This page collects the calculated elastic constant C33, effective electron mass and formation energy of 11 crystals of four elements, obtained with r2SCAN in VASP 6.6.1.

| crystal | structure | C33 (GPa) | electron mass (mₑ) | formation energy (eV/atom) |
|---|---|---|---|---|
| Al2BAsP2 | I-4m2 | 195.95 | 0.339 | -0.3511 |
| MgCd5SeS5 | P31m | 92.28 | 0.174 | -0.9249 |
| AlGaInAs3 | P3m1 | 138.51 | 0.056 | -0.4655 |
| Ga2CuAgO4 | P-6m2 | 485.48 | 0.450 | -1.4941 |
| Mg2AlCuS4 | I-42m | 98.08 | 0.254 | -1.3070 |
| MgHgGe2As4 | I-4 | 80.84 | 0.030 | -0.1853 |
| AlAgHg2Te4 | I-42m | 54.00 | 0.051 | -0.3150 |
| BaTaNO2 | P4/mmm | 448.08 | 0.397 | -2.6194 |
| Ti2SiGeO8 | I-4m2 | 404.89 | 3.590 | -2.7650 |
| Al4SbAsP2 | P-42m | 116.60 | 0.240 | -0.5377 |
| Ca3MgC4N8 | R-3m | 242.37 | 0.589 | -0.9945 |

The highest elastic constant C33 belongs to Ga2CuAgO4 at 485.48 GPa, the lowest elastic constant C33 to AlAgHg2Te4 at 54.00 GPa. On the whole, the effective electron mass is larger where the elastic constant C33 is higher. Not all crystals follow this. AlGaInAs3 has a higher elastic constant C33 than Mg2AlCuS4 (138.51 GPa against 98.08 GPa) but a smaller effective electron mass (0.056 mₑ against 0.254 mₑ). Averaged over the 3 crystals that contain oxygen, the elastic constant C33 is 446.15 GPa. For the others it is 127.33 GPa.